### Crystals that contain silicon, volume per atom and minimum optical phonon frequency

We calculated volume per atom and minimum optical phonon frequency for 8 crystals that contain silicon with PBE, running GPAW 26.7.0. The values follow. The mean atomic masses are fixed by the formulas and were not calculated.

\begin{tabular}{lrrrr}
\hline
crystal & structure & volume per atom (Å³) & min. optical phonon at Γ (cm⁻¹) & mean atomic mass (u) \\
\hline
Fe3Si & Cu3Au type & 11.5 & 209.53 & 48.91 \\
WMoSi4 & Cmmm & 13.7 & 171.92 & 65.36 \\
WSiAs & P4/nmm & 15.7 & 111.39 & 95.62 \\
SiGe & Amm2 & 22.1 & 74.35 & 50.36 \\
SiGe5 & P-62m & 23.3 & 56.68 & 65.21 \\
HgSiAsN & P3m1 & 19.4 & 54.11 & 79.40 \\
SiGe3 & P6\_3mc & 22.9 & 50.66 & 61.49 \\
SiSn & P-6m2 & 27.8 & 45.82 & 73.40 \\
\hline
\end{tabular}

Crystals with a larger volume per atom mostly have a lower minimum optical phonon frequency. SiGe and HgSiAsN go against this tendency. The volume per atom of SiGe is 22.1 Å³ and that of HgSiAsN is 19.4 Å³, but the minimum optical phonon frequency of SiGe, 74.35 cm⁻¹, is higher than that of HgSiAsN, 54.11 cm⁻¹.

Calculated with PBE, volumes usually exceed measured ones slightly, so densities are slightly underestimated.